Here we look at 12 crystals of space group R3m. For each one, the table gives the minimum optical phonon frequency and bulk modulus as calculated with PBEsol using Quantum ESPRESSO.

| crystal | min. optical phonon at Γ (cm⁻¹) | bulk modulus (GPa) |
|---|---|---|
| Cd2PI | 33.80 | 27.67 |
| InCdAsS | 40.51 | 58.07 |
| ZnAlSbS | 53.85 | 57.22 |
| MgZnSeS | 55.75 | 59.98 |
| Al4As3P | 58.93 | 75.67 |
| Zn3CdSeS3 | 62.42 | 70.60 |
| AlBBiAs | 64.63 | 72.74 |
| GeS | 93.53 | 52.29 |
| ScAl2GaN4 | 131.05 | 239.30 |
| SiGe4SnN8 | 150.11 | 228.84 |
| TiNbC | 220.30 | 184.53 |
| B2PN | 289.72 | 222.99 |

Next, compare minimum optical phonon frequency and bulk modulus. In this table, a higher minimum optical phonon frequency usually goes along with a higher bulk modulus. Not every pair follows it. Compare GeS and MgZnSeS: the minimum optical phonon frequency of GeS is 93.53 cm⁻¹, that of MgZnSeS is 55.75 cm⁻¹, but for the bulk modulus we find 52.29 GPa for GeS and 59.98 GPa for MgZnSeS, so the bulk modulus of GeS is lower.